Crystals of four elements compared by mean nearest-neighbour distance, Debye temperature and density

MACE-MPA-0 calculations in MACE 0.3.16 gave the mean nearest-neighbour distance, Debye temperature and density listed here for 9 crystals of four elements.

\begin{tabular}{lrrrr}
\hline
crystal & structure & mean nearest-neighbour distance (Å) & elastic Debye temperature (K) & density (g/cm³) \\
\hline
MgTi4MnO8 & F-43m & 2.0184 & 422 & 4.16 \\
Al3NiCuRu & Amm2 & 2.4842 & 437 & 6.33 \\
Zr2Hf4P5C & Cm & 2.4832 & 400 & 8.69 \\
VMn3Al2B4 & Cm & 2.0130 & 791 & 5.56 \\
Si4Ge3Sn2C & Cm & 2.2873 & 303 & 4.52 \\
Ba2TiPbO6 & Fm-3m & 2.2026 & 433 & 7.10 \\
ZrTaSi2Ge2 & C2 & 2.6649 & 474 & 8.10 \\
AlGaFe2Co4 & P4/nmm & 2.4792 & 515 & 7.85 \\
ZrSiN2O & Cc & 1.7383 & 448 & 3.47 \\
\hline
\end{tabular}

The Debye temperature does not follow the mean nearest-neighbour distance in any clear way here. The 3 crystals that contain aluminium have a mean Debye temperature of 581 K, the others one of 413 K.

These calculations do not show whether all of these crystals can be made. Some exist only on paper.